Here 7 crystals of three elements are listed with effective electron mass, minimum direct gap and formation energy. These values were calculated in Quantum ESPRESSO with PBEsol. The column of mean atomic mass needs no calculation. The formula fixes it.

```
crystal	structure	mean atomic mass (u)	electron mass (mₑ)	minimum direct gap (eV)	formation energy (eV/atom)
Ca3SeS2	P-6m2	43.9	0.6	2.453	-2.09
Si3SnO8	C2	27.6	0.8	3.540	-2.49
Li4SiO4	Cmcm	13.3	0.6	5.369	-2.43
LiBiO3	R3c	52.8	0.5	0.863	-1.24
Mg4ZnO5	I4/m	24.3	0.3	3.878	-2.51
SrTiO3	Amm2	36.7	0.6	2.306	-3.28
Zn5TeSe4	Imm2	77.0	0.1	0.878	-0.60
```

Where the formation energy is higher, the mean atomic mass is usually higher too. One exception is Li4SiO4. Its formation energy of −2.43 eV/atom exceeds the −3.28 eV/atom of SrTiO3. Its mean atomic mass, 13.3 u, is nevertheless lower than the 36.7 u of SrTiO3. The formation energy is highest for Zn5TeSe4 (−0.60 eV/atom). It is lowest for SrTiO3 (−3.28 eV/atom).